### A table of density of states near the Fermi level and Fermi velocity for crystals that contain palladium

For 12 crystals that contain palladium, the density of states near the Fermi level and Fermi velocity were computed with LDA (VWN). The program used was FLEUR. The table summarises the results. Before these calculations were made, the structures were relaxed with PBEsol. Unlike the other columns, the mean atomic mass does not come from the calculations but from the formula of each crystal.

| crystal | mean atomic mass (u) | DOS within 0.2 eV of the Fermi level (states/eV per atom) | mean Fermi velocity (×10⁵ m/s) |
|---|---|---|---|
| SrCdCuPd (F-43m) | 92.5 | 0.4 | 8.5 |
| BaCdCuPd (F-43m) | 104.9 | 0.4 | 6.3 |
| InPd3 (I4/mmm) | 108.5 | 0.4 | 6.2 |
| PdBi (NiAs type) | 157.7 | 0.5 | 8.6 |
| ScInPd2 (Heusler) | 93.2 | 0.5 | 6.4 |
| ScPd3 (Cu3Au type) | 91.1 | 0.7 | 3.7 |
| Co2Pd (CdI2 type) | 74.8 | 0.9 | 3.8 |
| FePd3 (Cu3Au type) | 93.8 | 1.0 | 2.8 |
| CoNiPd2 (Cm) | 82.6 | 1.2 | 2.7 |
| MnFeCoPd (P4mm) | 69.0 | 1.2 | 2.1 |
| TiPd (CsCl type) | 77.1 | 1.5 | 3.6 |
| NiPd (WC type) | 82.6 | 2.0 | 2.0 |

Broadly speaking, the Fermi velocity decreases as the density of states near the Fermi level increases in this set, so that a higher density of states near the Fermi level generally means a lower Fermi velocity. The tendency does not hold for every pair. Compare PdBi and BaCdCuPd: PdBi has the higher density of states near the Fermi level (0.5 states/eV per atom against 0.4 states/eV per atom), while its Fermi velocity is higher (8.6 ×10⁵ m/s against 6.3 ×10⁵ m/s).

A word of caution is in order. Calculations like these do not reveal whether all of these crystals can be made, and some are known only on paper.